## Formation energy, effective hole mass and effective electron mass of crystals that contain cadmium

The table lists the formation energy, effective hole mass and effective electron mass of 9 crystals that contain cadmium, calculated with WC in SIESTA.

| crystal | structure | formation energy (eV/atom) | hole mass (mₑ) | electron mass (mₑ) |
|---|---|---|---|---|
| ZnCd3Se2S2 | Pm | −0.6097 | 0.24 | 0.09 |
| MgZn2CdTe4 | P3m1 | −0.4078 | 0.25 | 0.09 |
| Mg3ZnCd2Te6 | Cm | −0.5600 | 0.25 | 0.11 |
| ZnCd2HgS4 | P1 | −0.6729 | 0.31 | 0.11 |
| Mg2ZnCdSe4 | P-42m | −0.9187 | 0.34 | 0.13 |
| Mg2ZnCdSeS3 | Cm | −1.0855 | 0.48 | 0.19 |
| MgZn2CdO4 | I-42m | −1.6737 | 0.51 | 0.17 |
| MgZn2CdS4 | P3m1 | −0.9179 | 0.52 | 0.17 |
| MgZn2CdO4 | Pm | −1.6791 | 0.53 | 0.16 |

The formation energy ranges from −1.6791 eV/atom for MgZn2CdO4 (Pm) to −0.4078 eV/atom for MgZn2CdTe4. A higher formation energy mostly goes with a smaller effective hole mass in this table. Compare MgZn2CdS4 with Mg2ZnCdSeS3. The formation energy of MgZn2CdS4 is higher (−0.9179 eV/atom against −1.0855 eV/atom), while its effective hole mass is larger (0.52 mₑ against 0.48 mₑ). Mg2ZnCdSe4 and MgZn2CdS4 have nearly the same formation energy (−0.9187 eV/atom and −0.9179 eV/atom), but clearly different values of effective hole mass: 0.34 mₑ and 0.52 mₑ.